Computed electron affinity, ionisation energy and surface energy for films that contain mercury

The electron affinity, ionisation energy and surface energy in this table came from HSE06 calculations run in the unnamed plane-wave code, one for each of the 14 films that contain mercury.

| crystal | crystal structure | film | electron affinity (eV) | ionisation energy (eV) | surface energy (J/m²) |
|---|---|---|---|---|---|
| CdHgS2(100) | Pna2_1 | 3.6 Å | 3.78 | 6.070 | 0.196 |
| Zn3Hg2Se5(100) | Imm2 | 4.1 Å | 3.53 | 6.171 | 0.194 |
| InHgPSe(11-20) | R3m | 12.6 Å | 4.41 | 5.765 | 0.386 |
| ZnCd2Hg2S5(010) | Cm | 4.1 Å | 3.68 | 6.389 | 0.244 |
| AlAgHg2S4(100) | I-42m | 8.6 Å | 4.46 | 6.918 | 0.342 |
| MgHgS2(010) | Cm | 4.1 Å | 3.58 | 6.721 | 0.324 |
| MgHgTe2(110) | I-42d | 6.8 Å | 3.53 | 5.774 | 0.250 |
| ZnHgSe2(100) | Pna2_1 | 14.3 Å | 4.51 | 6.026 | 0.214 |
| Cd4HgTe4Se(100) | Imm2 | 6.8 Å | 3.70 | 5.739 | 0.235 |
| Cd3Hg2SeS4(100) | I-4m2 | 6.3 Å | 4.09 | 5.924 | 0.336 |
| CdHg2Se2S(100) | Cmc2_1 | 12.8 Å | 4.63 | 6.164 | 0.130 |
| HgZnTe2(110) | I-42d | 8.9 Å | 3.69 | 5.540 | 0.189 |
| Mg2Zn2HgSe5(100) | I-4m2 | 8.3 Å | 3.84 | 6.074 | 0.350 |
| MgZn2Hg2Te5(100) | I-4m2 | 8.9 Å | 3.80 | 5.530 | 0.207 |

Of all the crystals, InHgPSe(11-20) had the highest surface energy, 0.386 J/m², and CdHg2Se2S(100) had the lowest surface energy, 0.130 J/m². Put side by side, ionisation energy and surface energy showed no clear relation for these crystals.